None of the values below were measured. The density and volume per atom of these 15 crystals that contain indium were calculated with CHGNet 0.3.0 in the chgnet package. The column for mean atomic mass is the exception here: it is read off the formula, not computed.

| crystal | structure | mean atomic mass (u) | density (g/cm³) | volume per atom (Å³) |
|---|---|---|---|---|
| AlIn3P4 | P-43m | 61.9 | 4.20 | 24.49 |
| CrIn2F4 | I4/mmm | 51.1 | 4.60 | 18.45 |
| GaIn3O6 | R3 | 51.0 | 6.84 | 12.38 |
| Nb2InC | P6_3/mmc | 78.2 | 8.00 | 16.23 |
| In2Se3 | Imm2 | 93.3 | 4.96 | 31.25 |
| GaInN2 | R3m | 53.1 | 6.38 | 13.84 |
| In5As2P2N | R3m | 80.0 | 5.30 | 25.06 |
| In2S3 | R-3 | 65.2 | 4.55 | 23.76 |
| VInO3 | R3c | 42.8 | 5.97 | 11.88 |
| InPd2Sb | Pmma | 112.4 | 9.02 | 20.68 |
| AlIn2Sb2As | Pm | 95.8 | 5.02 | 31.72 |
| ScIn3N4 | Pm | 55.7 | 5.85 | 15.80 |
| GaInP2 | R-3m | 61.6 | 5.28 | 19.37 |
| MnInNi2 | Heusler | 71.8 | 8.60 | 13.87 |
| Ga2In3As5 | I-4m2 | 85.9 | 5.23 | 27.23 |

AlIn2Sb2As tops the list for volume per atom with 31.72 Å³, while VInO3 comes last with 11.88 Å³. By and large, the higher the mean atomic mass, the larger the volume per atom. Not every pair fits. With a mean atomic mass of 78.2 u, Nb2InC is ahead of AlIn3P4 at 61.9 u, but its volume per atom of 16.23 Å³ is smaller than the 24.49 Å³ of AlIn3P4. Among the 3 crystals that contain arsenic, the mean volume per atom is 28.00 Å³. For all the others it is 18.50 Å³.